The table lists the electron mean free path at 300 K and lattice parameter a of 10 crystals of space group Pm-3m that contain oxygen. All values were calculated with r2SCAN in the unnamed plane-wave code.

| crystal | electron mean free path at 300 K (nm) | a (Å) |
|---|---|---|
| Ca3MgO | 11.4 | 4.959 |
| Y3MgO | 8.9 | 4.835 |
| MgSc3O | 8.1 | 4.479 |
| La3InO | 7.9 | 5.085 |
| Lu3MgO | 6.3 | 4.684 |
| Sr3MgO | 5.8 | 5.306 |
| Y3InO | 5.3 | 4.771 |
| La3MgO | 5.3 | 5.124 |
| La3YO | 4.3 | 5.193 |
| Lu4O | 1.6 | 4.790 |

The lattice parameter a does not tell us much about the electron mean free path at 300 K here. No crystal in the table has a lattice parameter a above that of Sr3MgO, which is 5.306 Å. No crystal has one below that of MgSc3O, which is 4.479 Å.